# Crystals of two elements: calculated density and mean nearest-neighbour distance

Calculated with rVV10 in the unnamed plane-wave code, the density and mean nearest-neighbour distance of 10 crystals of two elements are collected in the table below. Mean atomic mass in the table comes from the chemical formula, not from the calculations.

```
crystal  structure  density (g/cm³)  mean atomic mass (u)  mean nearest-neighbour distance (Å)
CoBr2    CdI2 type              4.9                 72.91                                 2.61
TiS2          R-3m              2.9                 37.33                                 2.44
GeS           Ibam              3.7                 52.34                                 2.46
CdS           Cmcm              5.3                 72.23                                 2.71
WSe3          Cmcm              6.8                105.19                                 2.42
Sb2Te3        R-3m              6.1                125.26                                 3.10
PbCl2       P6_3mc              5.3                 92.70                                 2.97
Te2Se           C2              5.7                111.39                                 2.72
Al2Ni    CdI2 type              4.5                 37.55                                 2.49
GaTe            Cm              5.2                 98.66                                 2.60
```

At the top of the density range sits WSe3 with 6.8 g/cm³. At the bottom is TiS2 with 2.9 g/cm³. As a general tendency, a higher mean atomic mass goes with a higher density in this table. Compare GaTe with CdS. The mean atomic mass of GaTe is higher (98.66 u against 72.23 u), yet its density (5.2 g/cm³) is lower than that of CdS (5.3 g/cm³). With a mean atomic mass of 37.33 u for TiS2 and 37.55 u for Al2Ni, the two are close in mean atomic mass. Their densities, 2.9 g/cm³ and 4.5 g/cm³, are not. Averaged over the 3 crystals that contain sulfur, the density is 4.0 g/cm³, against 5.5 g/cm³ for the rest.